We ran PBEsol calculations in GPAW for 8 barium-doped crystals that contain strontium. The table shows the resulting distance to the site's neighbours and change in volume per atom.

```
crystal	crystal structure	defect	mean distance to neighbours (Å)	change in volume (%)
Sr	fcc	Ba-doped, cell of 27 atoms	4.217	0.213
SrAl4	I4/mmm	Ba-doped, cell of 25 atoms	3.495	1.097
SrPd2Ge2	I4/mmm	Ba-doped, cell of 25 atoms	3.441	1.444
SrSi2	P4_132	Ba-doped, cell of 48 atoms	3.303	0.552
SrB4S7	Pmn2_1	Ba-doped, cell of 48 atoms	3.282	0.927
Sr3CaSe4	Pm-3m	Ba-doped, cell of 32 atoms	3.148	1.345
SrB6	Pm-3m	Ba-doped, cell of 56 atoms	3.089	0.693
Sr2Sc2As2C	P-6m2	Ba-doped, cell of 28 atoms	3.051	0.903
```

We find no clear link between distance to the site's neighbours and change in volume per atom in this data.